Calculations with PBEsol in the unnamed plane-wave code were carried out for 13 crystals of three elements. The table gives the resulting bulk moduli. The mean atomic mass requires no calculation of the crystal, as it is fixed by the chemical formula.

```
crystal           structure  mean atomic mass (u)  bulk modulus (GPa)
MgAl2O4              spinel                  20.3                 190
TiOF2              P4_2/mmc                  25.5                 143
BaMgF4               Cmc2_1                  39.6                  57
SrZrO3     cubic perovskite                  45.4                 165
ErVO4              I4_1/amd                  47.0                 134
SrRuO3                Pm-3m                  47.3                 181
CdZnS2                 P3m1                  60.5                  67
Bi4Ge3O12             I-43d                  65.6                  56
CsPbF3     cubic perovskite                  79.4                  44
InGaAs2                 R3m                  83.6                  61
Ag3SI                    R3                  96.5                  57
ZnSnSb2               I-42d                 106.9                  47
CsHgBr3    cubic perovskite                 114.6                  29
```

There is a general tendency for the mean atomic mass to be lower in crystals with a higher bulk modulus. One departure from the trend concerns SrRuO3 and BaMgF4. With a bulk modulus of 181 GPa, SrRuO3 lies above BaMgF4 at 57 GPa, but its mean atomic mass, 47.3 u, is higher than that of BaMgF4, 39.6 u.